All entries are calculated values: the Fermi velocity and density of states near the Fermi level of 8 crystals that contain tungsten, computed with rSCAN using Quantum ESPRESSO. The crystal structures used here had previously been relaxed with r2SCAN.

```
crystal	structure	mean Fermi velocity (×10⁵ m/s)	DOS within 0.2 eV of the Fermi level (states/eV per atom)
TaPtIrW	Pmm2	4.3	0.650
V3W	Fm-3m	4.4	1.334
TiW	CsCl type	4.5	1.643
NbPtIrW	Pmm2	4.6	0.662
TiRu2W	P4/mmm	4.7	0.675
PtIrWMo	Pmm2	5.7	0.484
WMo	CsCl type	6.5	0.498
NbWMo	P3m1	8.0	0.470
```

A higher Fermi velocity is, for most entries, accompanied by a lower density of states near the Fermi level. One exception concerns TiW and TaPtIrW. The Fermi velocity is higher for TiW (4.5 ×10⁵ m/s) than for TaPtIrW (4.3 ×10⁵ m/s), whereas the density of states near the Fermi level is higher for TiW (1.643 states/eV per atom) than for TaPtIrW (0.650 states/eV per atom). The mean density of states near the Fermi level is 0.484 states/eV per atom for the 3 crystals that contain molybdenum and 0.993 states/eV per atom for all other crystals in the table.